## Point defects in crystals that contain indium: distance to the site's neighbours and change in volume per atom

Calculations with PBE, performed in VASP, provide the distance to the site's neighbours and change in volume per atom of 7 point defects in crystals that contain indium, which are shown in the table.

| crystal | crystal structure | defect | mean distance to neighbours (Å) | change in volume (%) |
|---|---|---|---|---|
| AlGaIn2Sb4 | R3m | Si-doped, cell of 32 atoms | 2.681 | −0.91 |
| Ga2In3As5 | I-4m2 | 10% Te | 2.907 | 4.16 |
| Al2GaInN4 | Pm | 6.25% C | 2.031 | 1.00 |
| In2Pd2Bi | P3m1 | 25% Pb | 2.925 | 3.05 |
| GaInAsP | R3m | Te-doped, cell of 28 atoms | 2.832 | 3.71 |
| Ga5InN6 | P3m1 | 20% Si | 1.901 | −0.93 |
| InAuTeSe | R3m | Hg-doped, cell of 28 atoms | 2.875 | −0.89 |

The values of distance to the site's neighbours span the interval between Ga5InN6 with 20% Si, at 1.901 Å, and In2Pd2Bi with 25% Pb, at 2.925 Å. The change in volume per atom and the distance to the site's neighbours tend to rise together: most crystals with a larger change in volume per atom also have a larger distance to the site's neighbours. The comparison of Ga2In3As5 with 10% Te with In2Pd2Bi with 25% Pb runs against this pattern. Although Ga2In3As5 with 10% Te has a larger change in volume per atom (4.16 % versus 3.05 %), its distance to the site's neighbours of 2.907 Å is smaller than that of In2Pd2Bi with 25% Pb (2.925 Å).